Here you will find calculated values of the effective electron mass and band gap for 8 crystals that contain cadmium. The calculations were done with r2SCAN+rVV10 in VASP. Structural relaxation was done beforehand with r2SCAN, and the values here were calculated on those structures.

\begin{tabular}{lrrr}
\hline
crystal & structure & electron mass (mₑ) & band gap (eV) \\
\hline
Mg2ZnCd5O8 & Cm & 0.18 & 0.8 \\
MgCdSiGeO6 & R3 & 0.32 & 3.8 \\
Cd4Te3Se & Pmm2 & 0.08 & 0.9 \\
KCdCO3F & P-6m2 & 0.43 & 2.6 \\
ZnCdSiGeO6 & R3 & 0.28 & 3.1 \\
CdCu2SiSeS3 & Cm & 0.19 & 1.2 \\
CaY4CdSe8 & F-43m & 0.31 & 1.7 \\
MgZnCd2O4 & Cmc2\_1 & 0.19 & 1.0 \\
\hline
\end{tabular}

In most cases, a crystal whose band gap is larger also has an effective electron mass that is larger, although there are exceptions. Compare MgCdSiGeO6 with KCdCO3F. Although MgCdSiGeO6 has the larger band gap (3.8 eV, against 2.6 eV for KCdCO3F), its effective electron mass of 0.32 mₑ is smaller than the 0.43 mₑ of KCdCO3F. KCdCO3F has the largest effective electron mass in this set, 0.43 mₑ, while Cd4Te3Se has the smallest, 0.08 mₑ. Not every crystal here is known to be makeable. Calculations like these cannot settle that, and some of the crystals exist only on paper.